## Computed formation energy and minimum direct gap: crystals of three elements

PBEsol calculations in VASP 6.6.1 give the formation energy and minimum direct gap shown below for 16 crystals of three elements.

| crystal | structure | formation energy (eV/atom) | minimum direct gap (eV) |
|---|---|---|---|
| Pb6Te5Se | P2/m | -0.397 | 0.4 |
| ThIn4C4 | I4/m | 0.720 | 0.6 |
| Zn3PbS4 | P3m1 | -0.638 | 1.2 |
| MgZn3Te4 | Pm | -0.487 | 1.3 |
| SrSnO3 | Imma | -2.349 | 1.9 |
| Ce3ZrO8 | P4/mmm | -3.517 | 2.0 |
| Ga3SbO6 | R3 | -1.682 | 2.0 |
| TaAsO4 | Pmn2_1 | -2.056 | 2.2 |
| NbAlO4 | P2_1/c | -2.721 | 2.2 |
| Cs2TiCl6 | Fm-3m | -1.920 | 2.3 |
| SrTiO3 | Amm2 | -3.285 | 2.3 |
| LiTaO3 | R-3c | -2.778 | 3.3 |
| B6PN5 | R3 | -0.874 | 3.8 |
| LaScO3 | R-3c | -3.619 | 4.0 |
| RbBiF4 | R-3m | -2.589 | 4.6 |
| BaMgF4 | R-3m | -3.499 | 5.7 |

Crystals whose formation energy is higher tend to have a smaller minimum direct gap. An exception: B6PN5 has the higher formation energy (-0.874 eV/atom against -3.517 eV/atom for Ce3ZrO8) but a larger minimum direct gap (3.8 eV against 2.0 eV). With 0.720 eV/atom, ThIn4C4 tops the table in formation energy. At the bottom is LaScO3, with -3.619 eV/atom.